# Table: longitudinal speed of sound and density for crystals of space group Immm

For 9 crystals of space group Immm, the longitudinal speed of sound and density were computed with PET-OMat-S in UPET 0.3.1. The table shows them.

<table>
<tr><th>crystal</th><th>longitudinal speed of sound (km/s)</th><th>density (g/cm³)</th></tr>
<tr><td>VPt2</td><td>4.765</td><td>16.61</td></tr>
<tr><td>Co2Ir</td><td>4.370</td><td>14.38</td></tr>
<tr><td>Hf2InN3</td><td>5.063</td><td>11.64</td></tr>
<tr><td>Zr2HfN3</td><td>6.684</td><td>9.31</td></tr>
<tr><td>TiIr2WO8</td><td>6.286</td><td>9.18</td></tr>
<tr><td>Mn3Fe6Si2Ge</td><td>7.284</td><td>7.86</td></tr>
<tr><td>Sn3Se2S</td><td>3.774</td><td>5.63</td></tr>
<tr><td>Y2Se3</td><td>3.896</td><td>4.65</td></tr>
<tr><td>MgScB4</td><td>11.025</td><td>3.17</td></tr>
</table>

Across these crystals, the longitudinal speed of sound says little about the density. The density is highest for VPt2 (16.61 g/cm³) and lowest for MgScB4 (3.17 g/cm³).